Calculations with WC in FLEUR MaX-R8.1 give the minimum direct gaps shown here. The set holds 10 crystals that contain selenium. Structure relaxation was done separately, with PBE. One column is different. The mean atomic mass comes from the formula, not from the calculations.

\begin{tabular}{lrr}
\hline
crystal & minimum direct gap (eV) & mean atomic mass (u) \\
\hline
Cd4Te3Se (R3m) & 0.2 & 113.9 \\
Cd4Te3Se (P3m1) & 0.2 & 113.9 \\
MgHgTeSe (Pmm2) & 0.3 & 107.9 \\
ZrHfSe4 (P-4m2) & 0.3 & 97.6 \\
Pb6Se5S (C2/m) & 0.3 & 139.2 \\
Cd3Sn3Se5S (P3m1) & 0.9 & 93.4 \\
Zn5CdSe2S4 (P3m1) & 1.1 & 60.5 \\
ZnBeTeSe (P3m1) & 1.2 & 70.2 \\
Zn3Se2S (Imm2) & 1.2 & 64.4 \\
K8Te3Se (Pm-3m) & 2.0 & 64.5 \\
\hline
\end{tabular}

There is a tendency here. Crystals with a larger minimum direct gap mostly show a lower mean atomic mass. Not every crystal fits. K8Te3Se has a larger minimum direct gap than Zn5CdSe2S4 (2.0 eV against 1.1 eV), but a higher mean atomic mass (64.5 u against 60.5 u). Of the crystals listed, 3 contain zinc. On average their minimum direct gap is 1.2 eV, against 0.6 eV for the rest.